Calculated mean nearest-neighbour distances of crystals of space group P3m1 that contain nitrogen

The following table summarises mean nearest-neighbour distances for 11 crystals of space group P3m1 that contain nitrogen. The values were computed in VASP 6.6.1 at the TPSS level. Mean atomic masses were determined from the formulae and are not outputs of the calculations.

| crystal | mean nearest-neighbour distance (Å) | mean atomic mass (u) |
|---|---|---|
| HfTi2CN2 | 2.170 | 52 |
| HfMoN | 2.166 | 96 |
| ZnSnN2 | 2.061 | 53 |
| CrMoN2 | 2.054 | 44 |
| Al3PN2 | 1.971 | 23 |
| Al2InN3 | 1.927 | 35 |
| AlGa2N3 | 1.926 | 35 |
| Al5InN6 | 1.911 | 28 |
| ZnGeN2 | 1.883 | 42 |
| Al2InBN4 | 1.796 | 29 |
| ZnSiN2 | 1.784 | 30 |

Of the crystals listed, HfTi2CN2 has the largest mean nearest-neighbour distance, at 2.170 Å, and ZnSiN2 the smallest, at 1.784 Å. Crystals with a higher mean atomic mass tend to have a larger mean nearest-neighbour distance as well, though not without exceptions. One departure from this is found for ZnGeN2 compared with Al3PN2. The mean atomic mass is higher for ZnGeN2 (42 u against 23 u), but the mean nearest-neighbour distance is smaller (1.883 Å against 1.971 Å). With one element moved down its group and the rest kept, the mean nearest-neighbour distance grows step by step (ZnSiN2 1.784 Å, ZnGeN2 1.883 Å, ZnSnN2 2.061 Å).